# Poisson's ratio and maximum zone-centre phonon frequency without LO shift for a set of crystals of two elements

For 7 crystals of two elements, the Poisson's ratio and maximum zone-centre phonon frequency without LO shift were calculated with PBEsol using the unnamed plane-wave code, and the results are collected in the following table.

| crystal | Poisson's ratio | max. phonon at Γ, no LO shift (cm⁻¹) |
|---|---|---|
| Ta8Co (I4/mmm) | 0.3486 | 182 |
| FePt3 (Cu3Au type) | 0.3294 | 195 |
| InPd7 (Fm-3m) | 0.3679 | 226 |
| Ta7Ir (Pm-3) | 0.3216 | 242 |
| MoSi2 (I4/mmm) | 0.1634 | 438 |
| OsP2 (Pnnm) | 0.2091 | 537 |
| Si5C7 (C2) | 0.1868 | 961 |

Among these crystals, the highest maximum zone-centre phonon frequency without LO shift belongs to Si5C7 (961 cm⁻¹) and the lowest maximum zone-centre phonon frequency without LO shift to Ta8Co (182 cm⁻¹). On the whole, a higher maximum zone-centre phonon frequency without LO shift goes with a lower Poisson's ratio in this table. Against this trend, InPd7 has a higher maximum zone-centre phonon frequency without LO shift than Ta8Co (226 cm⁻¹ and 182 cm⁻¹), but a Poisson's ratio that is higher, 0.3679 as opposed to 0.3486.